## Crystals of four elements: formation energy and density

The table below lists the formation energy and density of 13 crystals of four elements, all calculated with PET-OMat-S in UPET.

```
crystal	structure	formation energy (eV/atom)	density (g/cm³)
Be2SiGeAs4	I-4	-0.197	4.4
Sr2ZnWS6	Fm-3m	-0.920	4.6
Ga3In3Sb2P4	P3m1	-0.170	4.8
ZrSi2Ge2C	P3m1	0.147	5.0
GaIn6As6P	R3m	-0.224	5.2
Sc4AlIn2N7	Imm2	-1.146	5.5
Ba3Mg2Hf3As10	Amm2	-0.575	6.4
InTlSeS	P4/mmm	-0.318	7.0
SrHfSb2Se2	P4mm	-0.916	7.0
MgHg2Se2S	P3m1	-0.405	7.6
MgCo3Ni3Sn6	Cmm2	-0.113	8.5
TiNb5AlRu7	Amm2	-0.359	9.5
HfCoNiRu	F-43m	-0.130	11.6
```

We looked for a connection between the formation energy and the density in these data, but there is no clear one. Looking down the density column, the largest value belongs to HfCoNiRu (11.6 g/cm³) and the smallest to Be2SiGeAs4 (4.4 g/cm³). The 3 crystals that contain hafnium have a mean density of 8.3 g/cm³. The others average 6.2 g/cm³.